The table below collects the maximum gap near the Fermi level and substitution energy of 14 aluminium-doped crystals, all of them calculated with rev-vdW-DF2 in VASP.

```
crystal    crystal structure                                                                defect  max. gap near the Fermi level (eV)  substitution energy (eV)
ZrSnSe3S                P3m1                                            Al-doped, cell of 24 atoms                                 0.2                      −0.7
SnSeS                   P3m1                                            Al-doped, cell of 24 atoms                                 0.2                      −0.8
GeBi2Te4                R-3m                                            Al-doped, cell of 28 atoms                                 0.3                      −0.2
Ge2As2Te5              P-3m1                                            Al-doped, cell of 36 atoms                                 0.3                      −0.3
SnPbTe2                 Amm2                                            Al-doped, cell of 24 atoms                                 0.3                       0.4
WMoS4                  P-6m2  Al-doped, +1.6% biaxial strain in the (0001) plane, cell of 24 atoms                                 0.3                       2.7
Sn2SeS3                 P3m1                                            Al-doped, cell of 24 atoms                                 0.4                      −0.7
MgSnO3                   R3m    Al-doped, +2% biaxial strain in the (0001) plane, cell of 35 atoms                                 0.4                      −1.9
MoTeSe                 P-6m2                                            Al-doped, cell of 24 atoms                                 0.6                       2.2
Ge2SeS                Pmn2_1                                            Al-doped, cell of 32 atoms                                 0.6                      −0.1
GeSiC2                 P-6m2                                            Al-doped, cell of 36 atoms                                 1.1                       0.2
CdH2O2                 P-3m1    Al-doped, +1% biaxial strain in the (0001) plane, cell of 30 atoms                                 1.2                      −3.1
PbO                   P4/nmm                                            Al-doped, cell of 32 atoms                                 1.6                      −1.9
SnCl2                   Pnma                                            Al-doped, cell of 24 atoms                                 1.7                       0.1
```

- The substitution energies range from −3.1 eV for Al-doped CdH2O2 up to 2.7 eV for Al-doped WMoS4.
- The maximum gap near the Fermi level and the substitution energy of these crystals do not appear to be related in any clear way.
- Grouping the crystals shows a mean substitution energy of −2.3 eV for the 3 that contain oxygen, set against 0.3 eV for all the others.